## Computed values of density of states near the Fermi level and maximum atomic spin moment, point defects in crystals that contain titanium

This table holds the calculated density of states near the Fermi level and maximum atomic spin moment of 13 point defects in crystals that contain titanium. The calculations were done in Quantum ESPRESSO at the PBEsol level.

| crystal | crystal structure | defect | DOS within 0.4 eV of the Fermi level (states/eV per atom) | max. spin moment of an atom (μB) |
|---|---|---|---|---|
| BaTi2Sb2S | P4/mmm | Ba vacancy, cell of 23 atoms | 0.92 | 0.006 |
| TiTa3W2N6 | P3m1 | 5.56% P | 0.36 | 0.031 |
| TiCo2Sn | Heusler | Zn-doped, cell of 32 atoms | 0.54 | 1.120 |
| TiVSi4 | Amm2 | Mn-doped, cell of 36 atoms | 0.48 | 1.338 |
| Ti2CrCN2 | P-3m1 | O-doped, cell of 24 atoms | 0.42 | 1.907 |
| TiAu4 | I4/m | 25% V | 0.56 | 1.986 |
| TiCrN2 | P4/mmm | 12.5% Mo | 0.47 | 1.999 |
| TiVO4 | Cmmm | Cr-doped, cell of 24 atoms | 0.36 | 2.108 |
| Ti3Fe5 | Im-3m | 16.7% Co | 0.69 | 2.434 |
| Ti4Nb3Al9 | P4/mmm | Mn-doped, cell of 32 atoms | 0.62 | 2.586 |
| TiTeO | P3m1 | Fe-doped, cell of 27 atoms | 0.50 | 2.775 |
| ZrTiPt6 | P6_3/mmc | Mn-doped, cell of 32 atoms | 0.44 | 3.850 |
| TiZnPd2 | P4/mmm | 25% Mn | 0.68 | 3.876 |

Of all crystals here, the Ba vacancy in BaTi2Sb2S comes out with the smallest maximum atomic spin moment, 0.006 μB. At the other end is TiZnPd2 with 25% Mn, with 3.876 μB. There is no clear connection between the maximum atomic spin moment and the density of states near the Fermi level of these crystals. Mn-doped ZrTiPt6 has a maximum atomic spin moment of 3.850 μB and TiZnPd2 with 25% Mn one of 3.876 μB, nearly the same. The density of states near the Fermi level, however, comes out as 0.44 states/eV per atom for Mn-doped ZrTiPt6 and 0.68 states/eV per atom for TiZnPd2 with 25% Mn.